# Crystals of space group P-6m2: formation energy, density and mean nearest-neighbour distance

The formation energy, density and mean nearest-neighbour distance in this table were calculated for 10 crystals of space group P-6m2 with rev-vdW-DF2. The calculations were run in CP2K 2026.2. The mean atomic mass follows from the formula, so it is not a calculated result.

| crystal | formation energy (eV/atom) | mean atomic mass (u) | density (g/cm³) | mean nearest-neighbour distance (Å) |
|---|---|---|---|---|
| ZrTiS4 | -1.4392 | 45 | 3.576 | 2.52 |
| ZnSnS2 | -0.5562 | 62 | 3.719 | 2.46 |
| NbSeS | -1.0386 | 68 | 5.337 | 2.54 |
| CdSnS2 | -0.3910 | 74 | 3.885 | 2.59 |
| ScNbTe2Se2 | -0.7868 | 92 | 5.762 | 2.76 |
| HgSnS2 | -0.1747 | 96 | 4.907 | 2.60 |
| YNbTe2Se2 | -0.8035 | 99 | 5.908 | 2.84 |
| WTeS | -0.3993 | 114 | 8.704 | 2.60 |
| WSbBr | 0.3604 | 129 | 9.309 | 2.77 |
| WSnTe4 | 0.0900 | 135 | 7.634 | 2.96 |

Taken as a whole, the table shows a tendency for the mean atomic mass to be higher in crystals whose formation energy is higher. CdSnS2 goes against this trend. Its formation energy is higher than that of YNbTe2Se2, -0.3910 eV/atom against -0.8035 eV/atom. Yet its mean atomic mass is lower, 74 u against 99 u.

Of all entries, ZrTiS4 has the lowest formation energy at -1.4392 eV/atom, and WSbBr the highest at 0.3604 eV/atom. Among the 3 crystals that contain tungsten, the formation energy averages 0.0170 eV/atom, while the others average -0.7414 eV/atom.